## Table of density and mean nearest-neighbour distance, crystals that contain sulfur

Calculations with PET-OMAD-S in UPET were carried out for 17 crystals that contain sulfur. The table gives the resulting density and mean nearest-neighbour distance.

| crystal | density (g/cm³) | mean nearest-neighbour distance (Å) |
|---|---|---|
| CdSnS2 (P4/mmm) | 5.70 | 2.7731 |
| Ba3Y2S6 (I4/mmm) | 4.02 | 2.7051 |
| K2PdS2 (Immm) | 3.51 | 2.7012 |
| K3SbS4 (I-43m) | 2.71 | 2.6525 |
| CdHgSeS (P3m1) | 6.59 | 2.5586 |
| Ga4Tl4TeSe2S5 (Pm) | 6.52 | 2.5480 |
| Ga2Tl2SeS3 (Pma2) | 6.37 | 2.5255 |
| InCdPS (R3m) | 4.80 | 2.5238 |
| NbSbS4 (Cmmm) | 4.20 | 2.4645 |
| Rh3Pb2S2 (R-3m) | 10.12 | 2.4513 |
| Zn2Cd2HgS5 (Cm) | 5.30 | 2.4018 |
| Mg3BeHg3S7 (R3m) | 4.80 | 2.3915 |
| Zn3CdTeS3 (P3m1) | 4.87 | 2.3859 |
| CaAg2SiS4 (I222) | 4.20 | 2.3168 |
| CoMo2S4 (C2/m) | 6.18 | 2.3015 |
| LiGaS2 (P2_1) | 2.93 | 2.2638 |
| Cu3AsS4 (P-43m) | 4.59 | 2.2555 |

The mean nearest-neighbour distance and the density do not appear to be related in any clear way here. The 3 crystals that contain selenium have a mean density of 6.49 g/cm³, the remaining ones a mean of 4.85 g/cm³.